The workflow computed maximum atomic spin moment, density of states near the Fermi level and degree of spin polarisation near the Fermi level for 10 crystals that contain platinum. It used revTPSS as the method and VASP 6.6.1 as the program. The results are collected in the following table. The calculations start from structures that had already been relaxed with r2SCAN. The mean atomic mass is fixed by the composition. The calculations play no part in it.

| crystal | max. spin moment of an atom (μB) | mean atomic mass (u) | DOS within 0.2 eV of the Fermi level (states/eV per atom) | degree of spin polarisation (%) |
|---|---|---|---|---|
| MnPtAs (P4_2/mmc) | 4.1 | 108.31 | 0.411 | 5.8 |
| MnPtSb (P4_2/mmc) | 4.1 | 123.93 | 0.449 | 10.7 |
| MnPtBi (P4_2/mmc) | 4.2 | 153.00 | 0.477 | 11.8 |
| MnPtSn (P4_2/mmc) | 4.1 | 122.91 | 0.436 | 14.1 |
| Fe2CoNi3Pt2 (Pmmm) | 3.0 | 92.11 | 0.568 | 39.1 |
| MnFe2NiPt2 (P4/mmm) | 3.7 | 102.58 | 0.822 | 54.7 |
| Fe3Pd3Pt2 (P-4m2) | 3.1 | 109.62 | 0.820 | 55.1 |
| Fe3Ni3Pt2 (P-4m2) | 2.9 | 91.72 | 0.887 | 62.7 |
| Co2NiPt (Pmmm) | 1.8 | 92.91 | 0.951 | 67.3 |
| CoPtH6 (R-3) | 0.9 | 32.51 | 0.080 | 97.2 |

Crystals with a larger maximum atomic spin moment mostly have a lower degree of spin polarisation near the Fermi level. The tendency does not hold for every pair. For MnPtBi, the maximum atomic spin moment is larger than for MnPtAs (4.2 μB and 4.1 μB), but the degree of spin polarisation near the Fermi level is higher (11.8 % and 5.8 %). The 5 crystals that contain manganese have a mean degree of spin polarisation near the Fermi level of 19.4 %. The other crystals have a mean degree of spin polarisation near the Fermi level of 64.3 %. The degree of spin polarisation near the Fermi level ranges from 5.8 % for MnPtAs to 97.2 % for CoPtH6.